Crystals that contain carbon: densities

To get a feel for how such data can be read, we start from a table of 9 crystals that contain carbon. Their densities were calculated with WC in SIESTA. The mean atomic mass is listed only for comparison, since it can be found from the formula without any calculation.

| crystal | density (g/cm³) | mean atomic mass (u) |
|---|---|---|
| TaSi5C6 (P3m1) | 4.9 | 32.79 |
| HfNb5C3N3 (Cm) | 9.0 | 60.09 |
| W6C5 (C2/m) | 16.1 | 105.74 |
| Ta5MoC6 (Cmmm) | 13.6 | 89.40 |
| TiWCN (R3m) | 10.7 | 64.43 |
| SiC (P6_3mc) | 3.2 | 20.05 |
| B2CS (I-42d) | 3.1 | 16.42 |
| HfTa2C3 (P-3m1) | 14.0 | 96.07 |
| Mo6C5 (C2/m) | 8.6 | 57.80 |

Reading down the column, we find that the density is highest for W6C5, at 16.1 g/cm³, and lowest for B2CS, at 3.1 g/cm³. Ordering the table by density gives precisely the same sequence of crystals as ordering it by mean atomic mass.